**Values of work function and density of states near the Fermi level for films that contain ruthenium**

The table lists 10 films that contain ruthenium together with their work function and density of states near the Fermi level. All values were calculated with LDA in Quantum ESPRESSO.

```
crystal        crystal structure                     film  work function (eV)  DOS within 0.2 eV of the Fermi level (states/eV per atom)
ScRuGe(10-10)              P-62m                    5.9 Å                4.11                                                      0.850
RuWN2(11-20)                P3m1                    4.2 Å                4.31                                                      0.476
Al2Ru(110)          antifluorite                    6.1 Å                4.67                                                      0.447
Ru5Si3(100)                 Pbam                   13.0 Å                4.81                                                      0.849
TiAl2Ru3(110)                  –  12 Å, Ti at the surface                4.97                                                      0.626
Ru3Mo(0001)             P6_3/mmc                    8.6 Å                5.04                                                      0.992
NiCuRu2(100)                   –   8 Å, Cu at the surface                5.12                                                      1.084
RuReW2(010)                    –   9 Å, Ru at the surface                5.17                                                      1.325
CoNiRu2(100)                   –   8 Å, Co at the surface                5.40                                                      1.442
NiRhRu2(100)                   –   8 Å, Rh at the surface                5.63                                                      1.425
```

The density of states near the Fermi level is highest for CoNiRu2(100) (1.442 states/eV per atom) and lowest for Al2Ru(110) (0.447 states/eV per atom). The work function and the density of states near the Fermi level tend to move together. A crystal with a larger work function usually has a higher density of states near the Fermi level as well. Not every pair fits. Compare Al2Ru(110) (work function 4.67 eV, density of states near the Fermi level 0.447 states/eV per atom) with ScRuGe(10-10) (work function 4.11 eV, density of states near the Fermi level 0.850 states/eV per atom). The work function is larger for Al2Ru(110), and yet the density of states near the Fermi level is lower.